# Calculated distance to the site's neighbours, density of states near the Fermi level and change in volume per atom for point defects in crystals that contain mercury

Listed here are 6 point defects in crystals that contain mercury together with their distance to the site's neighbours, density of states near the Fermi level and change in volume per atom, each obtained from a PBEsol calculation in Quantum ESPRESSO.

```
crystal    crystal structure                      defect  mean distance to neighbours (Å)  DOS within 0.4 eV of the Fermi level (states/eV per atom)  change in volume (%)
HgPtSn          half-Heusler  Ni-doped, cell of 24 atoms                            2.659                                                      0.434                -1.694
Rb2Hg7                 P-3m1                      25% Ba                            3.824                                                      0.421                -1.362
LiHg               CsCl type  Ag-doped, cell of 32 atoms                            2.794                                                      0.297                -1.054
InHgPt                  P3m1  Ge-doped, cell of 36 atoms                            2.575                                                      0.370                -0.814
Ba2CuHgO4             P4/mmm  Cs-doped, cell of 32 atoms                            3.010                                                      0.158                 0.070
CaHg               CsCl type  In-doped, cell of 32 atoms                            3.260                                                      0.579                 0.442
```

Within this table there is no discernible connection between the change in volume per atom and the distance to the site's neighbours. No crystal here exceeds In-doped CaHg in change in volume per atom, and none falls below Ni-doped HgPtSn, whose value of -1.694 % compares with 0.442 % for In-doped CaHg.